## Calculated density and volume per atom of crystals with the fluorite structure that contain fluorine

For 7 crystals with the fluorite structure that contain fluorine, the density and volume per atom were calculated with PET-OMAD-S using UPET 0.3.1. The results are collected in the following table. Mean atomic masses are included for reference. They follow from the formula and are not outputs of the calculations.

```
crystal  mean atomic mass (u)  density (g/cm³)  volume per atom (Å³)
MgF2                       21             3.44                 10.01
ZnF2                       34             5.51                 10.38
CaF2                       26             3.26                 13.26
HgF2                       80             9.35                 14.12
SrF2                       42             4.37                 15.90
SnF2                       52             5.33                 16.27
BaF2                       58             4.99                 19.45
```

There is a general tendency for the volume per atom to be larger in crystals with a higher mean atomic mass. Not every pair follows the trend, however. HgF2 has a higher mean atomic mass than SnF2, with 80 u compared with 52 u, but its volume per atom of 14.12 Å³ is smaller than the 16.27 Å³ of SnF2. The largest volume per atom in the table belongs to BaF2 (19.45 Å³), the smallest to MgF2 (10.01 Å³). The volume per atom increases monotonically in the series MgF2 10.01 Å³, CaF2 13.26 Å³, SrF2 15.90 Å³, BaF2 19.45 Å³, where only one element varies, down a group of the periodic table.